Table of maximum atomic spin moment and substitution energy for point defects in crystals that contain indium

The following table gives the maximum atomic spin moment and substitution energy of 7 point defects in crystals that contain indium. The values are results of PBEsol calculations carried out in GPAW 26.7.0.

```
crystal	crystal structure	defect	max. spin moment of an atom (μB)	substitution energy (eV)
InFe3O6	R3	Mg-doped, cell of 40 atoms	3.67	-2.111
CuInS2	I-42d	Co-doped, cell of 32 atoms	1.59	0.915
AlInO3	R32	Pb-doped, cell of 40 atoms	0.20	2.760
InCuF4	C2/m	Ge-doped, cell of 30 atoms	0.20	0.653
NaInS2	R-3m	As-doped, cell of 28 atoms	0.17	2.699
NaInF4	R-3m	Cd-doped, cell of 24 atoms	0.17	3.914
Al3InO6	R3	Cd-doped, cell of 40 atoms	0.08	3.020
```

Sorting the table by substitution energy shows the maximum atomic spin moment decreasing for the most part. A departure from this is found for Co-doped CuInS2 and Ge-doped InCuF4. Although the substitution energy of Co-doped CuInS2 is higher (0.915 eV versus 0.653 eV), its maximum atomic spin moment is larger (1.59 μB versus 0.20 μB). The highest substitution energy belongs to Cd-doped NaInF4 (3.914 eV) and the lowest to Mg-doped InFe3O6 (-2.111 eV). All defects are taken as neutral, with energies given for exchange of atoms with the pure elements.